# Calculated change in volume per atom and distance to the site's neighbours for cadmium-doped crystals that contain oxygen

The table below lists the change in volume per atom and distance to the site's neighbours of 15 cadmium-doped crystals that contain oxygen, all calculated with PET-OMat-S in UPET.

| crystal | crystal structure | defect | change in volume (%) | mean distance to neighbours (Å) |
|---|---|---|---|---|
| NbAlO4 | C2/m | Cd-doped, cell of 36 atoms | 4.518 | 2.230 |
| AlGa3O6 | R3 | Cd-doped, cell of 40 atoms | 3.947 | 2.244 |
| ZnWO4 | P2/c | Cd-doped, cell of 24 atoms | 3.708 | 2.267 |
| Rb3AuO2 | R-3c | Cd-doped, cell of 24 atoms | 3.271 | 2.027 |
| MgAl2O4 | Cmcm | Cd-doped, cell of 70 atoms | 2.482 | 2.224 |
| NaCuO | I4/mmm | Cd-doped, cell of 36 atoms | 2.167 | 2.163 |
| ZnO | zinc blende | Cd-doped, cell of 32 atoms | 1.992 | 2.201 |
| ScZnGaO4 | R3m | Cd-doped, cell of 28 atoms | 1.837 | 2.314 |
| ZnSnO3 | R-3 | Cd-doped, cell of 40 atoms | 1.820 | 2.319 |
| AlInCu2O4 | P-3m1 | Cd-doped, cell of 32 atoms | 1.817 | 2.102 |
| NaLi7O4 | P-43m | Cd-doped, cell of 48 atoms | 1.554 | 2.383 |
| ScInO3 | P6_3/mmc | Cd-doped, cell of 30 atoms | 0.903 | 2.368 |
| CaAgPO4 | Cmcm | Cd-doped, cell of 28 atoms | 0.216 | 2.408 |
| Na2TaNbO6 | R3 | Cd-doped, cell of 30 atoms | 0.066 | 2.451 |
| K2TaNbO6 | Fm-3m | Cd-doped, cell of 30 atoms | -0.105 | 2.831 |

Looking at change in volume per atom and distance to the site's neighbours side by side, most crystals with a larger change in volume per atom show a smaller distance to the site's neighbours. One exception is Cd-doped ZnWO4. Its change in volume per atom is larger than that of Cd-doped AlInCu2O4 (3.708 % against 1.817 %), yet its distance to the site's neighbours is larger (2.267 Å against 2.102 Å). Cd-doped AlGa3O6 and Cd-doped NaCuO form another exception. The change in volume per atom of Cd-doped AlGa3O6 is 3.947 % and that of Cd-doped NaCuO is 2.167 %, so Cd-doped AlGa3O6 has the larger change in volume per atom of the two. Its distance to the site's neighbours, however, is larger: 2.244 Å for Cd-doped AlGa3O6 against 2.163 Å for Cd-doped NaCuO. The largest distance to the site's neighbours in this set belongs to Cd-doped K2TaNbO6 (2.831 Å). The smallest belongs to Cd-doped Rb3AuO2 (2.027 Å).